# Crystals that contain vanadium compared by Young's modulus, volume per atom and bulk modulus

This table holds calculated values of Young's modulus, volume per atom and bulk modulus for 13 crystals that contain vanadium. The calculations used PET-OMat-S and were run in UPET 0.3.1.

| crystal | structure | Young's modulus (GPa) | volume per atom (Å³) | bulk modulus (GPa) |
|---|---|---|---|---|
| VGaO4 | Cmmm | 252 | 10.329 | 173.6 |
| VTlO3 | R-3 | 13 | 24.963 | 9.0 |
| VBi2AsO8 | I-4 | 115 | 13.117 | 128.5 |
| V2WMo | Heusler | 143 | 14.573 | 227.8 |
| TiVPb2O6 | P4/mmm | 151 | 12.376 | 164.8 |
| NbVO5 | Cc | 138 | 11.829 | 99.8 |
| NbV2C | Cmcm | 347 | 12.035 | 247.4 |
| Hf2TiV2N5 | Immm | 340 | 10.299 | 238.6 |
| TiVCo4Sn2 | P4/mmm | 224 | 13.850 | 166.2 |
| V3Mn3Sn2 | P-6m2 | 135 | 14.534 | 105.5 |
| TiV3O8 | Pmmm | 273 | 10.395 | 223.7 |
| TiVW2 | P2/m | 145 | 15.513 | 207.3 |
| NbVBi2O8 | I-4m2 | 90 | 15.521 | 113.1 |

The bulk modulus and the Young's modulus tend to move together. Where the bulk modulus is higher, the Young's modulus is mostly higher too. Compare V2WMo and VGaO4: the bulk modulus is 227.8 GPa for V2WMo and 173.6 GPa for VGaO4, while the Young's modulus is 143 GPa and 252 GPa. Against the tendency, the Young's modulus of V2WMo is lower. Likewise, VBi2AsO8 has a higher bulk modulus than NbVO5 (128.5 GPa against 99.8 GPa), and still its Young's modulus is lower: 115 GPa for VBi2AsO8, 138 GPa for NbVO5. At the top of the bulk modulus range stands NbV2C with 247.4 GPa. At the bottom stands VTlO3 with 9.0 GPa.